# Bulk modulus and density of crystals that contain selenium, a worked exercise

The table below lists the bulk modulus and density of 12 crystals that contain selenium, all calculated with PBE in VASP 6.6.1. Volumes calculated with PBE tend to be slightly too large, and the densities correspondingly slightly too small.

| crystal | bulk modulus (GPa) | density (g/cm³) |
|---|---|---|
| Na2LiGa3Se3S3 (P31m) | 43 | 4.1 |
| MgZnCd2Se2S2 (Fmm2) | 53 | 4.4 |
| Zn2Cd2SeS3 (P3m1) | 57 | 4.6 |
| Be4CdSe5 (I-4m2) | 68 | 4.6 |
| Ba4Se3O (Pm-3m) | 39 | 4.9 |
| MgSn2Se2S (P-3m1) | 54 | 5.0 |
| Cd6TeSe2S3 (P31m) | 47 | 5.1 |
| Zn2TeSe (P3m1) | 48 | 5.3 |
| Sn3PbSeS3 (P4/mmm) | 53 | 5.8 |
| Cd2HgTe2Se (I-4m2) | 38 | 6.1 |
| Zn2TeSe (P4/mmm) | 61 | 6.4 |
| SnPbSe2 (P4/mmm) | 48 | 7.0 |

Setting the density against the bulk modulus, we find no consistent pattern in these crystals.